Crystals of space group Pnma: mean nearest-neighbour distance, band gap and density

Using PBE+D3(BJ) in VASP, the mean nearest-neighbour distance, band gap and density were calculated for 7 crystals of space group Pnma, and the results are tabulated below.

```
crystal,mean nearest-neighbour distance (Å),band gap (eV),density (g/cm³)
BiSeCl,2.838,1.66,6.511
MoAsI,2.620,0.00,7.437
BiClO,2.445,3.08,7.437
BiSeBr,2.863,1.50,6.973
BiSeI,2.918,1.46,7.197
In2Se3,2.611,0.80,5.228
SbAsSe3,2.574,0.41,5.783
```

Of all the entries, BiClO has the largest band gap, at 3.08 eV. The smallest band gap, 0.00 eV, is found for MoAsI. The data show no evident relation between the density and the band gap. The band gap drops steadily down the group: BiSeCl 1.66 eV, BiSeBr 1.50 eV, BiSeI 1.46 eV.